Calculated mean nearest-neighbour distance, formation energy and minimum direct gap of crystals of two elements

We calculated the mean nearest-neighbour distance, formation energy and minimum direct gap of 14 crystals of two elements with PBEsol+D3(BJ). The calculations used SIESTA 5.4.2. The table gives the results.

| crystal | mean nearest-neighbour distance (Å) | formation energy (eV/atom) | minimum direct gap (eV) |
|---|---|---|---|
| H4C5 (P2_1/c) | 1.1534 | 0.057 | 2.86 |
| GaSe (P6_3/mmc) | 2.4491 | -0.550 | 0.86 |
| SbO2 (C2/c) | 2.0337 | -1.309 | 2.02 |
| SiC (wurtzite) | 1.8822 | -0.291 | 3.86 |
| GaSb (zinc blende) | 2.6348 | -0.075 | 0.21 |
| SiC (zinc blende) | 1.8849 | -0.294 | 4.46 |
| CdF2 (fluorite) | 2.3263 | -2.252 | 3.47 |
| Ga2O3 (C2/m) | 1.8705 | -1.990 | 2.16 |
| InTe (R3m) | 2.7952 | -0.229 | 0.30 |
| CdF2 (rutile) | 2.2072 | -2.163 | 2.84 |
| CdF2 (P3_121) | 2.2396 | -2.056 | 1.97 |
| SiO2 (rutile) | 1.7671 | -2.882 | 5.33 |
| Al2O3 (R-3) | 1.8473 | -3.112 | 5.90 |
| AlSb (zinc blende) | 2.6526 | -0.044 | 1.75 |

The mean nearest-neighbour distance largely runs against the minimum direct gap. Crystals with a larger minimum direct gap mostly show a smaller mean nearest-neighbour distance. An exception is SiC (zinc blende). Its minimum direct gap of 4.46 eV is larger than the 2.86 eV of H4C5. Its mean nearest-neighbour distance of 1.8849 Å is larger than the 1.1534 Å of H4C5. The mean nearest-neighbour distance ranges from 1.1534 Å for H4C5 to 2.7952 Å for InTe.